## Results for crystals that contain calcium: Young's modulus, Poisson's ratio and elastic constant C11

For 16 crystals that contain calcium we calculated Young's modulus, Poisson's ratio and elastic constant C11 with MACE-MPA-0, using MACE, and collected the results in the table.

```
crystal            structure  Young's modulus (GPa)  Poisson's ratio  C11 (GPa)
CaZnCdS3                P3m1                     19           0.4285         62
Ca3In3CdPb              R-3m                     30           0.3232         41
CaIn3             Cu3Au type                     45           0.2494         50
CaSn3             Cu3Au type                     47           0.3147         59
Ca4BiAs                 I4mm                     58           0.1995         57
CaZn5O6                 P31m                     88           0.3723        162
CaRhSO2               P4/mmm                     92           0.3174        227
Ca3SiO                 Pm-3m                     98           0.2106        105
CaLa2MnO6                R-3                    108           0.3562        213
CaNbSO2               P4/mmm                    117           0.3601        334
CaLaTa2O6              Fm-3m                    128           0.3955        372
CaLa2SiO6                R-3                    134           0.3406        224
Ca4ZnO5               I4/mmm                    180           0.2304        205
SrCaHf2O6             P4/mmm                    227           0.2740        340
CaGe2PbO6              Fm-3m                    250           0.2583        258
CaTiO3      cubic perovskite                    256           0.2636        332
```

The highest Young's modulus in the table belongs to CaTiO3, at 256 GPa. At the other end is CaZnCdS3, with 19 GPa. There is a tendency for the Young's modulus to be higher in crystals whose elastic constant C11 is higher. The tendency does not hold for CaLaTa2O6 and CaGe2PbO6. The elastic constant C11 of CaLaTa2O6 is higher, at 372 GPa against 258 GPa, but its Young's modulus is lower: 128 GPa against 250 GPa. Another case that does not fit is CaRhSO2 compared with Ca4ZnO5. With 227 GPa, CaRhSO2 has a higher elastic constant C11 than Ca4ZnO5 with 205 GPa, and still the Young's modulus of CaRhSO2 (92 GPa) is lower than that of Ca4ZnO5 (180 GPa). CaNbSO2 and CaTiO3 have nearly the same elastic constant C11 (334 GPa and 332 GPa) but clearly different Young's moduli: 117 GPa and 256 GPa.

Calculations of this kind do not show whether all of these crystals can be made, and some of them exist only on paper.